Crystals of space group P-1: band gap and formation energy

The following table gives the band gap and formation energy of 11 crystals of space group P-1, as calculated with PBE+D3(BJ) in Quantum ESPRESSO 7.5. Unlike the other columns, the mean atomic mass was derived from the formula of each crystal rather than calculated. PBE+D3(BJ) commonly yields band gaps smaller than the measured ones.

| crystal | band gap (eV) | formation energy (eV/atom) | mean atomic mass (u) |
|---|---|---|---|
| CuSe2C2N2 | 0.000 | 0.40 | 39.1 |
| CuC2S2N2 | 0.000 | 0.24 | 25.7 |
| As2Se3S11 | 0.802 | 0.15 | 46.2 |
| HgSbS3 | 0.773 | -0.07 | 83.7 |
| P2S3 | 1.688 | -0.22 | 31.6 |
| LiH4C3N3O4 | 4.656 | -0.92 | 10.2 |
| RbBH8O7 | 3.922 | -1.26 | 12.7 |
| KBH8O7 | 3.974 | -1.26 | 10.0 |
| NaBH8O7 | 4.028 | -1.27 | 9.1 |
| LiBH8O7 | 4.074 | -1.28 | 8.1 |
| BiPF10 | 1.782 | -2.11 | 35.8 |

The band gap decreased steadily down the group in the series LiBH8O7 4.074 eV, NaBH8O7 4.028 eV, KBH8O7 3.974 eV, RbBH8O7 3.922 eV. On the whole, the mean atomic mass decreased as the band gap increased, so that crystals with a larger band gap mostly had a lower mean atomic mass. This did not hold for As2Se3S11 and CuC2S2N2. The band gap of As2Se3S11, 0.802 eV, exceeded that of CuC2S2N2, 0.000 eV, but the mean atomic mass of As2Se3S11 was higher, at 46.2 u against 25.7 u. A further exception was LiH4C3N3O4, which had a larger band gap than NaBH8O7 (4.656 eV against 4.028 eV), yet its mean atomic mass of 10.2 u was higher than that of NaBH8O7, at 9.1 u. The 5 crystals that contain oxygen had a mean band gap of 4.131 eV, against 0.841 eV for the others.